## Longitudinal speed of sound, shear modulus and lattice parameter a of selected crystals with the spinel structure that contain oxygen

Below, 10 crystals with the spinel structure that contain oxygen with their longitudinal speed of sound, shear modulus and lattice parameter a, each value calculated at the MACE-MPA-0 level in MACE.

```
crystal  longitudinal speed of sound (km/s)  shear modulus (GPa)  a (Å)
MgCo2O4                                 6.9                   62  8.242
TiNi2O4                                 7.2                   73  8.434
Ga2CuO4                                 6.0                   50  8.435
Mg2ZrO4                                 7.0                   53  8.720
Zn2SnO4                                 5.9                   49  8.751
PdRh2O4                                 5.0                   14  8.794
Sc2ZnO4                                 7.7                   70  8.819
ZnIn2O4                                 5.7                   57  9.046
Sc2CdO4                                 6.5                   50  9.065
Cd2SnO4                                 4.9                   34  9.308
```

- Crystals with a higher shear modulus tend to have a higher longitudinal speed of sound as well, though not without exceptions.
- Compare ZnIn2O4 with Sc2CdO4: shear modulus 57 GPa against 50 GPa, so ZnIn2O4 has the higher shear modulus. Its longitudinal speed of sound, 5.7 km/s, is still lower than the 6.5 km/s of Sc2CdO4.
- Of all entries, TiNi2O4 has the highest shear modulus, at 73 GPa. PdRh2O4 has the lowest, at 14 GPa.